Using VASP 6.6.1 at the AM05 level, we calculated the band gaps of 9 crystals of space group P2_1/c. The values are listed below. Before these calculations, all structures were relaxed using r2SCAN. The mean atomic mass is determined by the formula and does not depend on the calculations.

| crystal | mean atomic mass (u) | band gap (eV) |
|---|---|---|
| TaAsO | 90.62 | 0.0 |
| TaPO | 75.97 | 0.0 |
| TaIrO4 | 72.86 | 0.2 |
| NaSb | 72.38 | 0.4 |
| TaNO | 70.32 | 1.9 |
| HfO2 | 70.16 | 4.0 |
| LaTaO4 | 63.98 | 2.7 |
| AgP2 | 56.61 | 0.6 |
| ZrO2 | 41.07 | 3.6 |

TaNO and HfO2 have nearly the same mean atomic mass (70.32 u and 70.16 u), but clearly different values of band gap: 1.9 eV and 4.0 eV. The mean atomic mass and the band gap broadly move in opposite directions. A crystal with a higher mean atomic mass will usually have a smaller band gap, though not always. Compare HfO2 with AgP2: HfO2 has the higher mean atomic mass (70.16 u against 56.61 u) but the larger band gap (4.0 eV against 0.6 eV).